For 9 sheets that contain cadmium, the mean nearest-neighbour distance and band gap were calculated with PBE using GPAW, and the results are given below.

```
crystal      mean nearest-neighbour distance (Å)  band gap (eV)
AlGaCdS4                                   2.392          0.000
Cd2PI                                      2.630          0.583
CdGeCl6                                    2.378          2.535
Cd3GeTeSe2S                                2.722          0.000
CaCdCl4                                    2.689          4.055
CdSnTeSe                                   2.715          0.707
TiCdBrCl5                                  2.418          1.815
CaCdBr4                                    2.845          3.318
CdCuBr4                                    2.603          0.000
```

In these results, band gap and mean nearest-neighbour distance did not appear to be related in any clear way. The 3 crystals that contain chlorine had a mean band gap of 2.802 eV, the others one of 0.768 eV.